Crystals that contain antimony: mean nearest-neighbour distance and elastic constant C44

This brief covers 13 crystals that contain antimony. For each, it gives mean nearest-neighbour distance and elastic constant C44. The values come from SevenNet-0 calculations run in SevenNet.

| crystal | structure | mean nearest-neighbour distance (Å) | C44 (GPa) |
|---|---|---|---|
| InSb | zinc blende | 2.8730 | 15.23 |
| Sr2SbF | P4/mmm | 2.8110 | 12.79 |
| AlGa2Sb2As | I-4m2 | 2.7759 | 3.33 |
| MnCr2Sb3 | P-3m1 | 2.7319 | 58.21 |
| AlGa3In2Sb6 | P3m1 | 2.7308 | 13.17 |
| Ga5InSb6 | R3 | 2.7085 | 13.65 |
| GaSb | zinc blende | 2.6923 | 18.62 |
| InCu2Sb | P-6m2 | 2.6263 | 19.18 |
| Ga2SbAs | P-4m2 | 2.5611 | 21.09 |
| AlGaSbAs | R3m | 2.5294 | 18.91 |
| Os2Sb2O7 | Fd-3m | 2.0669 | 75.88 |
| GaSbO4 | P3_121 | 1.8633 | 17.36 |
| BSbO4 | I4_1/amd | 1.5894 | 115.36 |

No crystal here exceeds BSbO4 in elastic constant C44, at 115.36 GPa. None falls below AlGa2Sb2As, at 3.33 GPa. The elastic constant C44 and the mean nearest-neighbour distance tend to move in opposite directions. Crystals with a higher elastic constant C44 mostly have a smaller mean nearest-neighbour distance. Not every pair fits. For MnCr2Sb3, the elastic constant C44 is 58.21 GPa, higher than the 17.36 GPa of GaSbO4. Its mean nearest-neighbour distance of 2.7319 Å is larger than the 1.8633 Å of GaSbO4.